Calculations with revTPSS in VASP supply the band gaps of the 6 crystals of space group Cm gathered in the following table. The structures used here had been relaxed beforehand with PBEsol. As for the mean atomic mass, it follows from the formula and involves no calculation. These calculations leave open whether all of the crystals can be made. Some of them exist only on paper.

| crystal | band gap (eV) | mean atomic mass (u) |
|---|---|---|
| Sc2TiSiO7 | 4.3 | 25.3 |
| Y2Sc3AlN6 | 0.1 | 35.3 |
| Sc3AlIn2N6 | 1.4 | 39.6 |
| GeSnSb4S8 | 0.0 | 66.8 |
| Ni3CuSn2Bi | 0.0 | 98.0 |
| Ge2Sb2Te5 | 0.0 | 114.1 |

Where the mean atomic mass is higher, the band gap is usually smaller. One exception is Sc3AlIn2N6: its mean atomic mass is higher than that of Y2Sc3AlN6 (39.6 u against 35.3 u), yet its band gap, 1.4 eV, is larger than that of Y2Sc3AlN6, 0.1 eV.